This table gives the Fermi velocity and density of 8 crystals that contain palladium. The values come from AM05 calculations run in Quantum ESPRESSO 7.5. The mean atomic mass was taken from the formula, not from the calculations.

| crystal | mean Fermi velocity (×10⁵ m/s) | density (g/cm³) | mean atomic mass (u) |
|---|---|---|---|
| Al2CuPd (P-3m1) | 8.21 | 5.948 | 55.98 |
| CaCdPd2 (Heusler) | 6.93 | 8.258 | 91.33 |
| Au2PdSn (P-6m2) | 6.86 | 12.702 | 154.77 |
| FePd3 (Cu3Au type) | 2.78 | 11.101 | 93.78 |
| Fe2CoPd (P4/mmm) | 3.65 | 9.537 | 69.26 |
| NiPd (WC type) | 2.20 | 10.756 | 82.56 |
| TiPdSi2 (Pmmm) | 4.43 | 6.347 | 52.61 |
| Li2AlPd (F-43m) | 8.59 | 4.439 | 36.82 |

The highest Fermi velocity in the table belongs to Li2AlPd, at 8.59 ×10⁵ m/s. The lowest belongs to NiPd, at 2.20 ×10⁵ m/s. In most cases, the crystal with the higher density has the lower Fermi velocity. Some pairs break this pattern. Against the trend, the Fermi velocity of Au2PdSn is higher than that of Fe2CoPd, at 6.86 ×10⁵ m/s against 3.65 ×10⁵ m/s. This holds although the density of Au2PdSn is higher, at 12.702 g/cm³ against 9.537 g/cm³.